Computed change in volume per atom, maximum gap near the Fermi level and distance to the site's neighbours for point defects in crystals that contain sulfur

For 9 point defects in crystals that contain sulfur, the change in volume per atom, maximum gap near the Fermi level and distance to the site's neighbours given here were obtained from LDA calculations carried out with VASP 6.6.1.

| crystal | crystal structure | defect | change in volume (%) | max. gap near the Fermi level (eV) | mean distance to neighbours (Å) |
|---|---|---|---|---|---|
| Sn4Se3S5 | R3m | 20% Br | 2.432 | 0.4 | 2.883 |
| Mg3SeS2 | C2/m | Br-doped, +2% biaxial strain in the (11-20) plane, cell of 24 atoms | 1.459 | 1.7 | 2.793 |
| In2S3 | R-3c | 12.5% Cd | 0.112 | 0.6 | 2.636 |
| IrSbS | Pmn2_1 | Cl-doped, cell of 24 atoms | 1.466 | 0.3 | 2.576 |
| SnS2 | P6_3mc | 12.5% Hf | 0.027 | 0.4 | 2.540 |
| Zn4SeS3 | P3m1 | Cl-doped, cell of 32 atoms | 1.738 | 1.5 | 2.517 |
| Zn8SeS7 | P3m1 | As-doped, cell of 48 atoms | 0.481 | 1.5 | 2.351 |
| Zn2SeS | P3m1 | 25% P | 0.018 | 0.6 | 2.337 |
| FeH2SO5 | C2/c | F-doped, cell of 36 atoms | −4.118 | 0.4 | 1.260 |

- Of all the crystals in the table, Sn4Se3S5 with 20% Br shows the largest distance to the site's neighbours (2.883 Å) and F-doped FeH2SO5 the smallest (1.260 Å).
- The distance to the site's neighbours and the change in volume per atom tend to rise together: where the distance to the site's neighbours is larger, the change in volume per atom is mostly larger too.
- In2S3 with 12.5% Cd and Cl-doped Zn4SeS3 go against this: In2S3 with 12.5% Cd has the larger distance to the site's neighbours of the two (2.636 Å against 2.517 Å), yet its change in volume per atom is smaller (0.112 % against 1.738 %).